### Degree of spin polarisation near the Fermi level, Fermi velocity, density of states near the Fermi level and net spin moment per atom of crystals of space group P4/mmm

VASP calculations with PW91 gave the degree of spin polarisation near the Fermi level, Fermi velocity, density of states near the Fermi level and net spin moment per atom of the 7 crystals of space group P4/mmm in the table.

```
crystal	degree of spin polarisation (%)	mean Fermi velocity (×10⁵ m/s)	DOS within 0.2 eV of the Fermi level (states/eV per atom)	net moment per atom (μB)
Co3Pd	73	2.868	1.2	1.340
Ni3Pd	75	2.293	1.6	0.522
CaCoO2	73	2.535	0.8	0.420
NbAlCo2	0	2.452	0.9	0.380
MnAl2Co	63	3.020	0.7	0.375
TaAlCo2	3	2.701	0.8	0.362
TiAlCo2	23	2.738	0.7	0.174
```

Co3Pd has the largest net spin moment per atom in the table (1.340 μB), and TiAlCo2 has the smallest net spin moment per atom (0.174 μB). Crystals with a larger net spin moment per atom tend to have a higher density of states near the Fermi level. Not every pair fits. Although the net spin moment per atom of Co3Pd is larger than that of Ni3Pd (1.340 μB, 0.522 μB), its density of states near the Fermi level, 1.2 states/eV per atom, is lower than the 1.6 states/eV per atom of Ni3Pd. The 4 crystals that contain aluminium have a mean net spin moment per atom of 0.323 μB, the others one of 0.761 μB.